# Log entry, crystals that contain fluorine: band gaps

We ran PBEsol calculations in GPAW on 10 crystals that contain fluorine and collected their band gaps in the table below. Before these calculations, all structures had been relaxed with PBE. The mean atomic mass is not a calculated result. It follows directly from the formula.

```
crystal             mean atomic mass (u)  band gap (eV)
Rb2HfF6 (P-3m1)                    51.49           6.97
LuF3 (P-3m1)                       57.99           6.50
RbNaMg2F6 (P4/mmm)                 27.11           6.31
Rb2TiF6 (P-3m1)                    36.98           4.94
Na2TiF6 (P-3m1)                    23.09           4.78
GaF3 (R-3c)                        31.68           4.44
PbF2 (fluorite)                    81.73           4.15
InF3 (R-3c)                        42.95           3.88
Fe2OF3 (Pmn2_1)                    30.78           0.00
HfMoO4F2 (Pmmm)                    47.05           0.00
```

If we take only the 3 crystals that contain rubidium, the band gap averages 6.07 eV. Over the remaining crystals it averages 3.39 eV. Plotting the band gap against the mean atomic mass for this set gives no clear pattern.